Exercise: comparing lattice parameter a and density across crystals of space group I4/mcm that contain selenium

Here are 11 crystals of space group I4/mcm that contain selenium together with their lattice parameter a and density. These values are calculated, not measured: the method is MACE-MPA-0, and the program is MACE. Unlike the other columns, the mean atomic mass was not calculated with the method above but worked out from the formula.

```
crystal  a (Å)  mean atomic mass (u)  density (g/cm³)
CaOsSe3  6.317                  93.4             7.00
PbSe2    6.468                 121.7             7.36
MgPbSe2  7.576                  97.4             6.41
CdPbSe2  7.618                 119.4             7.56
GaSe     7.809                  74.3             5.08
AlGaSe2  7.859                  63.7             4.39
GaInSe2  8.190                  85.6             5.23
InSe     8.223                  96.9             5.49
GaTlSe2  8.250                 108.0             6.40
InTlSe2  8.310                 119.3             6.56
TlSe     8.335                 141.7             7.57
```

The lattice parameter a and the mean atomic mass do not seem to follow each other here in any clear way. Now follow one element down its group in the periodic table: GaSe 7.809 Å, InSe 8.223 Å, TlSe 8.335 Å. The lattice parameter a rises at each step.